**Calculated effective hole masses of crystals of four elements**

With PBE+D3(BJ) in CP2K, the effective hole masses were calculated for 8 crystals of four elements. The table collects the results. The geometries come from an earlier relaxation with LDA. Of the listed quantities, only the mean atomic mass is not a calculated result, since the formula fixes it.

```
crystal     structure  mean atomic mass (u)  hole mass (mₑ)
Zn2SiGeN4          Pc                    36            1.04
AlIn3As3P         R3m                    78            0.09
Al4Cd2Se7S        R3m                    66            0.57
Al3GaSbAs3         Cm                    62            0.19
Zn4Si3GeN8         P1                    33            1.60
NaAg2SbS4       I-42m                    61            0.68
Zn4SiGe3N8         P1                    39            0.66
Na2CdSe2O6       R-3m                    37            4.40
```

On the whole, mean atomic mass and effective hole mass move in opposite directions: where the mean atomic mass is higher, the effective hole mass tends to be smaller. For Al4Cd2Se7S and Al3GaSbAs3 the tendency is reversed: mean atomic mass 66 u against 62 u, effective hole mass 0.57 mₑ against 0.19 mₑ, so Al4Cd2Se7S has the higher mean atomic mass but the larger effective hole mass. The largest effective hole mass in the table belongs to Na2CdSe2O6, at 4.40 mₑ, and the smallest to AlIn3As3P, at 0.09 mₑ. A mean effective hole mass of 0.28 mₑ is found for the 3 crystals that contain aluminium, and one of 1.68 mₑ for all others.